In this experiment the gap between filled and empty levels and maximum atomic spin moment of 8 bismuth-doped crystals that contain oxygen were computed with PBE, and the unnamed code was used for all runs. The table collects the results.

\begin{tabular}{lrrrr}
\hline
crystal & crystal structure & defect & gap between filled and empty levels (eV) & max. spin moment of an atom (μB) \\
\hline
Si2GeO6 & C2 & Bi-doped, cell of 36 atoms & 0.42 & 0.266 \\
SrSnB2O6 & R-3 & Bi-doped, cell of 40 atoms & 0.12 & 0.109 \\
HfO2 & P2\_1/c & Bi-doped, cell of 24 atoms & 0.06 & 0.118 \\
SiGeO4 & P2\_1/c & Bi-doped, cell of 48 atoms & 0.04 & 0.136 \\
SrHfO3 & I4/mcm & Bi-doped, cell of 40 atoms & 0.00 & 0.223 \\
NbVZnCdO7 & P1 & Bi-doped, cell of 44 atoms & 0.00 & 0.279 \\
ZrHfSi2O8 & I-4m2 & Bi-doped, cell of 48 atoms & 0.10 & 0.143 \\
MgCdSn2O6 & R3 & Bi-doped, cell of 40 atoms & 0.00 & 0.126 \\
\hline
\end{tabular}

The 3 crystals that contain silicon have a mean gap between filled and empty levels of 0.19 eV, the others one of 0.04 eV. Between the maximum atomic spin moment and the gap between filled and empty levels, no consistent trend can be seen here.